Table of minimum direct gap and electron affinity for films with (010) faces

Calculations with HSE06@PBE in GPAW 26.7.0 were carried out for 7 films with (010) faces, and the resulting minimum direct gap and electron affinity are tabulated below. The crystal structures were relaxed with PBE before these calculations.

| crystal | crystal structure | film | minimum direct gap (eV) | electron affinity (eV) |
|---|---|---|---|---|
| ZrO2(010) | P2_1/c | 5.2 Å | 3.70 | 1.4 |
| LuTaO4(010) | C2/c | 10.9 Å | 5.67 | 2.9 |
| Zn3TeSeS(010) | Cm | 4.1 Å | 3.48 | 3.0 |
| Ga2Se3(010) | Cc | 6.0 Å | 2.48 | 3.9 |
| AlGaInP3(010) | Cm | 8.0 Å | 2.32 | 3.8 |
| Si2Sn(010) | Imm2 | 6.2 Å, H-capped | 1.71 | 3.5 |
| LiSbSe2(010) | Cm | 11.4 Å | 1.13 | 4.1 |

The electron affinity ranges from 1.4 eV for ZrO2(010) to 4.1 eV for LiSbSe2(010). Crystals with a larger minimum direct gap tend to have a smaller electron affinity. Ga2Se3(010) does not follow this tendency. Compared with Si2Sn(010), it has the larger minimum direct gap (2.48 eV against 1.71 eV), but the larger electron affinity (3.9 eV against 3.5 eV).